For 12 crystals of space group Imm2, GPAW calculations at the HSE06@PBE level give the minimum direct gaps shown below. Structures were relaxed beforehand with r2SCAN. Mean atomic mass comes from the formula, not from the calculations.

| crystal | minimum direct gap (eV) | mean atomic mass (u) |
|---|---|---|
| Zn5Te4Se | 1.88 | 91.6 |
| MgZn2Te3 | 2.37 | 89.6 |
| CsRbPdBr5F | 1.84 | 82.6 |
| Zn3SeS2 | 2.84 | 56.5 |
| Hf2SiGeO8 | 4.30 | 48.8 |
| MgZn4S5 | 3.48 | 44.6 |
| Al2InP3 | 2.34 | 43.6 |
| Si5Sn | 1.13 | 43.2 |
| Si5Ge | 1.65 | 35.5 |
| Mg2Zn3O5 | 3.23 | 32.5 |
| SiGeO4 | 6.17 | 27.5 |
| SiC2 | 2.81 | 17.4 |

Of all entries, SiGeO4 has the largest minimum direct gap (6.17 eV) and Si5Sn the smallest (1.13 eV). Minimum direct gap and mean atomic mass are not clearly related in these data. With almost equal minimum direct gaps, 2.37 eV and 2.34 eV, MgZn2Te3 and Al2InP3 still differ clearly in mean atomic mass: 89.6 u against 43.6 u.